The table collects calculated lattice parameter a, band gap and density for 11 crystals of space group F-43m. The method was MS2, and the program GPAW 26.7.0. The mean atomic mass is not a result of the calculations. It follows directly from the chemical formula.

| crystal | a (Å) | mean atomic mass (u) | band gap (eV) | density (g/cm³) |
|---|---|---|---|---|
| Ca2LiGe | 7.30 | 39.93 | 0.0 | 2.73 |
| YMgAuPb | 7.15 | 129.35 | 0.0 | 9.42 |
| LiIn2Ge | 6.97 | 77.30 | 0.0 | 6.06 |
| LiMg2Ge | 6.69 | 32.05 | 0.0 | 2.85 |
| ZrMnIrGe | 6.17 | 102.75 | 0.8 | 11.60 |
| HfMnIrGe | 6.14 | 124.57 | 0.4 | 14.30 |
| VAlRe2 | 6.08 | 112.59 | 0.0 | 13.33 |
| Li2GaPd | 6.03 | 47.51 | 0.0 | 5.75 |
| Li2GaPt | 6.00 | 69.67 | 0.0 | 8.56 |
| TiMnIrGe | 5.96 | 91.91 | 0.6 | 11.52 |
| Li2GaIr | 5.93 | 68.96 | 0.0 | 8.77 |

Of all the crystals listed, HfMnIrGe has the highest density (14.30 g/cm³) and Ca2LiGe the lowest (2.73 g/cm³). On the whole, the mean atomic mass is higher where the density is higher, though the tendency is not without exceptions. Not every pair fits, however. For ZrMnIrGe and YMgAuPb the density is 11.60 g/cm³ and 9.42 g/cm³, and the mean atomic mass is 102.75 u and 129.35 u, so the higher density here goes with the lower mean atomic mass. The heavier atoms of YMgAuPb would by themselves make it denser than ZrMnIrGe. They occupy more space, however, at 22.801 Å³ per atom against 14.711 Å³, and this is what makes YMgAuPb the less dense crystal, because density is the mean atomic mass divided by the volume per atom. The comparison of Li2GaIr with LiIn2Ge provides a further case. For Li2GaIr the density is 8.77 g/cm³, which is higher than the 6.06 g/cm³ found for LiIn2Ge, and yet the mean atomic mass of Li2GaIr, at 68.96 u, is lower than that of LiIn2Ge, at 77.30 u. LiIn2Ge is the less dense of the two even though its atoms are heavier. This is because they take up more room, 21.198 Å³ per atom against 13.057 Å³ for Li2GaIr, and density is the mean atomic mass divided by the volume per atom. In the series TiMnIrGe 11.52 g/cm³, ZrMnIrGe 11.60 g/cm³, HfMnIrGe 14.30 g/cm³, only one element changes, moving down its group, and the density rises at each step.